For 16 crystals of space group R-3c, the band gaps were calculated with GLLB-SC using GPAW 26.7.0 and are given below. The structures used here were obtained from an earlier relaxation with PBEsol. Mean atomic masses follow from the composition and are not outputs of the calculations.

\begin{tabular}{lrr}
\hline
crystal & band gap (eV) & mean atomic mass (u) \\
\hline
MgCO3 & 8.511 & 16.86 \\
AlF3 & 13.522 & 20.99 \\
ZnCO3 & 6.445 & 25.08 \\
Sc2O3 & 7.503 & 27.58 \\
SrCO3 & 8.630 & 29.53 \\
GaF3 & 8.967 & 31.68 \\
YAlO3 & 8.574 & 32.78 \\
AgNO3 & 3.200 & 33.97 \\
Ga2O3 & 4.872 & 37.49 \\
BaCO3 & 8.272 & 39.47 \\
InF3 & 7.862 & 42.95 \\
Y2O3 & 8.164 & 45.16 \\
LiTaO3 & 5.850 & 47.18 \\
Al2Se3 & 2.929 & 58.18 \\
IrF3 & 2.318 & 62.30 \\
TaAgO3 & 4.146 & 67.36 \\
\hline
\end{tabular}

- A higher mean atomic mass mostly goes with a smaller band gap.
- YAlO3 departs from this trend: its mean atomic mass of 32.78 u exceeds the 25.08 u of ZnCO3, yet its band gap of 8.574 eV is larger than the 6.445 eV of ZnCO3.
- With 13.522 eV, AlF3 shows the largest band gap. IrF3 shows the smallest, with 2.318 eV.
- The band gap drops steadily as one element descends its group: AlF3 13.522 eV, GaF3 8.967 eV, InF3 7.862 eV.